## Results table: change in volume per atom and distance to the site's neighbours of point defects in crystals that contain indium

The table below lists the change in volume per atom and distance to the site's neighbours of 8 point defects in crystals that contain indium, calculated with PET-MAD-S 1.6+D3(BJ) in UPET.

```
crystal	crystal structure	defect	change in volume (%)	mean distance to neighbours (Å)
Cs2InAgCl6	Fm-3m	Si-doped, cell of 40 atoms	-1.45	2.2513
AlInCdO4	R3m	Sn-doped, cell of 28 atoms	3.14	2.0188
In4As3P	P-4m2	Be-doped, cell of 32 atoms	-3.21	2.2749
CuInS2	I-42d	As-doped, cell of 32 atoms	0.83	2.4421
Ga5InAs3P3	Cm	16.7% S	0.54	2.4917
InCuGeS4	I-4	Si-doped, cell of 35 atoms	-2.66	2.1633
GaInSb2	C2	5.56% Se	-0.48	2.7006
InN	zinc blende	Si-doped, cell of 32 atoms	3.95	2.4345
```

In this set, knowing the distance to the site's neighbours of a crystal says little about its change in volume per atom.